## Computed volume per atom and lattice parameter c for crystals of space group R32

Listed below are 11 crystals of space group R32 together with their volume per atom and lattice parameter c. These values were obtained from PW91 calculations in SIESTA 5.4.2.

\begin{tabular}{lrr}
\hline
crystal & volume per atom (Å³) & c (Å) \\
\hline
ScAlO3 & 10.3 & 13.664 \\
Sc2TiBiO6 & 12.8 & 14.089 \\
CuAu5 & 17.1 & 14.271 \\
Sc2AlBiO6 & 12.5 & 14.337 \\
Au5Bi & 19.7 & 14.491 \\
Lu2YScO6 & 13.9 & 14.517 \\
Mg5Au & 20.4 & 14.842 \\
Lu2YAlO6 & 13.7 & 14.937 \\
Mg5Ag & 21.0 & 15.026 \\
Mg5In & 23.0 & 15.589 \\
Mg5Pb & 24.1 & 15.841 \\
\hline
\end{tabular}

Of the crystals in the table, Mg5Pb has the largest volume per atom, at 24.1 Å³, and ScAlO3 has the smallest, at 10.3 Å³. As a rule, though not without exceptions, the crystals with the larger lattice parameter c are also those with the larger volume per atom. This does not hold for Lu2YAlO6 and Au5Bi. The lattice parameter c is 14.937 Å for Lu2YAlO6 and 14.491 Å for Au5Bi, whereas the volume per atom is 13.7 Å³ for Lu2YAlO6 and 19.7 Å³ for Au5Bi, so that the volume per atom of Lu2YAlO6 is smaller. Despite closely similar values of lattice parameter c (14.491 Å for Au5Bi, 14.517 Å for Lu2YScO6), the volume per atom is 19.7 Å³ for Au5Bi and 13.9 Å³ for Lu2YScO6. The 5 crystals that contain oxygen have a mean volume per atom of 12.6 Å³, compared with 20.9 Å³ for the remaining crystals.

Calculations with PW91 usually overestimate the volume slightly, and the density is accordingly slightly underestimated.